The table below lists the density of states near the Fermi level and Young's modulus of 18 crystals that contain strontium, calculated with PBEsol in the unnamed plane-wave code.

```
crystal,structure,DOS within 0.2 eV of the Fermi level (states/eV per atom),Young's modulus (GPa)
Sr2VMnO6,P4/mmm,0.2,285
KSrNb2O6,P4/mmm,0.2,271
SrNbO3,cubic perovskite,0.2,226
Sr2Ti2O5,P4/mmm,0.4,204
SrCaCu2P2,P-3m1,0.1,129
SrPt6B2,P6/mmm,0.3,128
Sr2NiCuP2,P-6m2,0.4,120
SrRhGe3,I4mm,0.3,107
SrSi2,R-3m,0.2,104
SrVP2,I4/mmm,0.6,104
Ba2SrSi6,C2/m,0.3,95
Sr2NiCuSb2,P-6m2,0.6,82
SrGa2Au3,P6/mmm,0.4,79
SrCdSi,P-6m2,0.4,75
SrMg2InSn,I4mm,0.3,68
SrIn2Ag,P4/mmm,0.4,52
BaSrCa8,P4/m,1.3,19
SrCa,R-3m,1.3,17
```

In general, where the Young's modulus is higher, the density of states near the Fermi level is lower, with some exceptions. Sr2Ti2O5 does not fit this tendency. Its Young's modulus is higher than that of SrSi2 (204 GPa against 104 GPa), yet its density of states near the Fermi level is higher (0.4 states/eV per atom against 0.2 states/eV per atom). Splitting the table helps here: 4 crystals contain oxygen, with a mean Young's modulus of 246 GPa, against 84 GPa for the others. Sr2VMnO6 has the highest Young's modulus in the table, at 285 GPa, and SrCa the lowest, at 17 GPa.